For 11 crystals that contain tellurium, this entry gives density and volume per atom as obtained from PBE calculations in VASP. Mean atomic masses in the table come directly from the formulas, not from the calculations.

| crystal | structure | density (g/cm³) | volume per atom (Å³) | mean atomic mass (u) |
|---|---|---|---|---|
| GeSb2Te4 | I-42m | 4.68 | 41.9 | 118 |
| TmNbTe3 | P4/mmm | 6.75 | 31.7 | 129 |
| MgBe2Te2O | P4/mmm | 5.16 | 16.8 | 52 |
| RbTe4 | P-6c2 | 5.23 | 37.9 | 119 |
| In2TeBr4 | R-3m | 4.12 | 39.0 | 97 |
| Al2Te | I4/mmm | 4.71 | 21.4 | 61 |
| MoTe2 | R-3m | 6.15 | 31.6 | 117 |
| RbTe2 | fluorite | 4.33 | 43.5 | 114 |
| OsTe | I4mm | 12.93 | 20.4 | 159 |
| CdTe | WC type | 6.62 | 30.1 | 120 |
| Os3ReTe | Pm-3m | 13.84 | 21.2 | 177 |

The mean atomic mass and the density mostly rise together in this table. Compared with MgBe2Te2O, RbTe2 has a higher mean atomic mass, 114 u against 52 u. Even so, its density of 4.33 g/cm³ is lower than that of MgBe2Te2O, 5.16 g/cm³. Although the atoms of RbTe2 are heavier, it is the less dense of the two because they take up more room: 43.5 Å³ per atom against 16.8 Å³ for MgBe2Te2O. Density is the mean atomic mass divided by the volume per atom, so the larger volume outweighs the extra mass. Of the crystals listed, Os3ReTe has the highest density, 13.84 g/cm³, and In2TeBr4 the lowest, 4.12 g/cm³.